We consider here 10 crystals of four elements, whose density and minimum optical phonon frequency were computed with SevenNet-0 in SevenNet and are listed in the table that follows.

```
crystal      structure  density (g/cm³)  min. optical phonon at Γ (cm⁻¹)
Sn4TeSeS2         Pmmm              5.6                           -131.3
SnPb4Se3S2        R-3m              7.3                             11.9
HfTiGe2O6       P4/mmm              6.1                           -300.8
KLiMn2O4          Pmm2              3.6                            -91.5
Sr4RuSbO8         C2/m              5.6                             61.7
FeRuBi2O6       P4/mmm              8.9                           -270.4
Mg3ZnSi2O8        R-3m              3.9                            132.0
Cs2Sr2BrCl5     I4/mmm              3.0                            -46.6
KVAg2F6          Fm-3m              4.2                           -127.6
CrW2Mo5N8           Pm             10.4                             27.6
```

The density does not appear to follow the minimum optical phonon frequency in any consistent way here. At 132.0 cm⁻¹, the minimum optical phonon frequency of Mg3ZnSi2O8 is the highest in the table, whereas that of HfTiGe2O6, at -300.8 cm⁻¹, is the lowest. Negative entries in the table of phonon frequencies are to be read as imaginary frequencies. Their presence shows that the structure, as given, is not stable.